Here are gap between filled and empty levels, maximum atomic spin moment and change in volume per atom for 8 strontium-doped crystals that contain oxygen. The calculations used PBEsol and were carried out in the unnamed code.

| crystal | crystal structure | defect | gap between filled and empty levels (eV) | max. spin moment of an atom (μB) | change in volume (%) |
|---|---|---|---|---|---|
| K3TaO8 | I-42m | Sr-doped, cell of 24 atoms | 0.00 | 0.104 | -1.3 |
| LiLa2FeO6 | R-3 | Sr-doped, cell of 40 atoms | 0.00 | 2.210 | 0.0 |
| Ba2LaNbO6 | C2/m | Sr-doped, cell of 40 atoms | 0.00 | 0.065 | 0.2 |
| LaLuY2O6 | Pm | Sr-doped, cell of 30 atoms | 0.18 | 0.370 | 2.7 |
| Ba2ScNbO6 | Fm-3m | Sr-doped, cell of 40 atoms | 0.00 | 0.147 | 4.1 |
| MgVO2 | C2/m | Sr-doped, cell of 32 atoms | 0.00 | 2.076 | 4.5 |
| ZrO2 | P2_1/c | Sr-doped, cell of 24 atoms | 0.04 | 0.413 | 5.4 |
| BaTiO3 | R3m | Sr-doped, cell of 35 atoms | 0.00 | 0.139 | 6.7 |

In this table, change in volume per atom and gap between filled and empty levels show no clear relation. The 3 crystals that contain lanthanum have a mean change in volume per atom of 1.0 %. The others have a mean of 3.9 %. The change in volume per atom ranges from -1.3 % for Sr-doped K3TaO8 to 6.7 % for Sr-doped BaTiO3.